The table lists the minimum optical phonon frequency and electronic permittivity of 7 crystals that contain tantalum, calculated with PBEsol in VASP 6.6.1.

```
crystal,min. optical phonon at Γ (cm⁻¹),electronic relative permittivity
TaAlO4 (P2/c),121,4.645
Li2TaNbO6 (Pmm2),75,4.692
BaTa2O6 (Pbam),53,4.980
MgTa2O6 (P4_2/mnm),38,5.176
TaAlO4 (P-4m2),-60,5.427
Ca2ScTaO6 (P4/mmm),-135,4.892
LiTaO3 (R-3c),-159,5.475
```

The lowest minimum optical phonon frequency belongs to LiTaO3 (-159 cm⁻¹), the highest minimum optical phonon frequency to TaAlO4 (P2/c) (121 cm⁻¹). When we move to crystals whose electronic permittivity is higher, the minimum optical phonon frequency mostly becomes lower. Compare MgTa2O6 with Ca2ScTaO6: the electronic permittivity is 5.176 for MgTa2O6 and 4.892 for Ca2ScTaO6, while the minimum optical phonon frequency is 38 cm⁻¹ and -135 cm⁻¹. So the crystal with the higher electronic permittivity here has the higher minimum optical phonon frequency.

The table lists imaginary frequencies as negative numbers. Any such value shows that the structure, as given, is not stable.